**Table of maximum gap near the Fermi level and maximum atomic spin moment, antimony-doped crystals**

6 antimony-doped crystals are listed below with their maximum gap near the Fermi level and maximum atomic spin moment. All values were calculated with HSE06+D3(BJ) in VASP 6.6.1. Geometries come from an earlier relaxation with PBE.

| crystal | crystal structure | defect | max. gap near the Fermi level (eV) | max. spin moment of an atom (μB) |
|---|---|---|---|---|
| MgZnSe2 | P3m1 | Sb-doped, cell of 32 atoms | 0.952 | 0.344 |
| Mg3Se2S | P3m1 | Sb-doped, cell of 24 atoms | 1.753 | 0.342 |
| Zn2Cd2TeSe3 | Pmm2 | Sb-doped, cell of 32 atoms | 0.858 | 0.213 |
| Si2GeN4 | Cc | Sb-doped, cell of 28 atoms | 1.409 | 0.180 |
| Si5GeN8 | I-4 | Sb-doped, cell of 28 atoms | 1.562 | 0.174 |
| CdTe | zinc blende | Sb-doped, cell of 32 atoms | 0.946 | 0.160 |

Of all entries, Sb-doped Mg3Se2S shows the largest maximum gap near the Fermi level (1.753 eV) and Sb-doped Zn2Cd2TeSe3 the smallest maximum gap near the Fermi level (0.858 eV). No clear relation between the maximum atomic spin moment and the maximum gap near the Fermi level is seen in this table. Sb-doped MgZnSe2 and Sb-doped Mg3Se2S have nearly the same maximum atomic spin moment (0.344 μB and 0.342 μB) but clearly different maximum gap near the Fermi level (0.952 eV and 1.753 eV).